**Lattice parameter a, basal-plane phonon-limited resistivity at 300 K and basal-plane product of resistivity and mean free path in a set of crystals of the NiAs type**

We calculated the lattice parameter a, basal-plane phonon-limited resistivity at 300 K and basal-plane product of resistivity and mean free path of 9 crystals of the NiAs type with PBEsol, using the unnamed plane-wave code. The table shows the results.

| crystal | a (Å) | basal-plane phonon-limited resistivity at 300 K (μΩ cm) | basal-plane product of resistivity and mean free path (×10⁻¹⁶ Ω m²) |
|---|---|---|---|
| ScTe | 4.042 | 57.5 | 21.819 |
| LaH | 3.452 | 43.7 | 13.511 |
| ScSe | 3.721 | 40.5 | 17.979 |
| ScS | 3.546 | 30.3 | 16.432 |
| PtTe | 4.224 | 27.9 | 10.565 |
| AlRu | 2.855 | 26.5 | 11.558 |
| WP | 3.195 | 23.8 | 13.082 |
| RhTe | 4.008 | 23.2 | 11.364 |
| NbN | 2.958 | 15.9 | 23.916 |

The largest basal-plane product of resistivity and mean free path belongs to NbN, at 23.916 ×10⁻¹⁶ Ω m², while PtTe has the smallest, at 10.565 ×10⁻¹⁶ Ω m². Comparing the basal-plane phonon-limited resistivity at 300 K with the basal-plane product of resistivity and mean free path across the table reveals no clear pattern.